**Crystals that contain indium and their band gaps**

We calculated the band gaps of 8 crystals that contain indium with optB88-vdW, using Quantum ESPRESSO, and the results are collected in the table. The geometry of each crystal comes from an earlier relaxation with PBE+D3(BJ). The mean atomic mass in the table is taken from the formula rather than from the calculations.

```
crystal,mean atomic mass (u),band gap (eV)
InSe (R3m),96.90,0.19
In2S3 (R-3m),65.16,0.42
VInP2I2 (P-6m2),80.25,0.00
InBSbN (Cm),65.35,0.00
InSe (zinc blende),96.90,0.00
InBiTe2S (Cm),122.21,0.21
In4P3Cl3 (P-1),65.86,0.00
InBi2SbTe4S2 (Pm),122.91,0.38
```

Knowing the band gap of a crystal in this table tells us little about its mean atomic mass. The mean band gap is 0.34 eV for the 3 crystals that contain sulfur and 0.04 eV for all the others. A calculation of this kind does not establish that each crystal can be made, and some of these are known only on paper.